### Computed change in volume per atom and distance to the site's neighbours for a set of point defects in crystals that contain tin

Calculated values of change in volume per atom and distance to the site's neighbours are given for 15 point defects in crystals that contain tin. All calculations were carried out in SIESTA 5.4.2 at the PBE level.

| crystal | crystal structure | defect | change in volume (%) | mean distance to neighbours (Å) |
|---|---|---|---|---|
| Ba2TiSnO6 | P4mm | 16.7% F | 12.077 | 2.34 |
| Zn2Sn3O8 | P6_3mc | Bi-doped, cell of 26 atoms | 12.038 | 2.44 |
| Si6SnC | R3m | Al-doped, cell of 32 atoms | 4.335 | 2.55 |
| Ni3Cu3Sn2 | P-6m2 | 16.7% Ag | 2.943 | 2.75 |
| HfSn3O8 | P2/m | 12.5% N | 1.796 | 2.16 |
| Si4Ge3Sn3 | R3m | 25% P | 1.260 | 2.55 |
| KSn2Cl5 | I4/mcm | Rb-doped, cell of 32 atoms | 1.119 | 3.50 |
| SnGeSiC | P3m1 | 25% N | 1.004 | 1.85 |
| SnSeS | C2 | As-doped, cell of 24 atoms | 0.278 | 2.74 |
| Au5Sn | R32 | Sb-doped, cell of 24 atoms | 0.214 | 3.00 |
| SnPbTe2 | R-3m | 14.3% Sb | 0.091 | 3.16 |
| CuAu5Sn6 | P-3m1 | 6.67% Pd | -0.855 | 2.83 |
| Si3Sn | P-4m2 | As-doped, cell of 32 atoms | -1.717 | 2.49 |
| SiSn | I-4m2 | 6.67% B | -2.894 | 2.15 |
| TiGeSn2Se8 | P-4 | Ga-doped, cell of 24 atoms | -2.911 | 2.46 |

When the crystals are ordered by distance to the site's neighbours, the values of the change in volume per atom show no clear trend. At the upper end of the range of change in volume per atom lies Ba2TiSnO6 with 16.7% F with 12.077 %. At the lower end lies Ga-doped TiGeSn2Se8 with -2.911 %. Averaged over the 3 crystals that contain oxygen, the change in volume per atom is 8.637 %. For the other crystals the average is 0.239 %.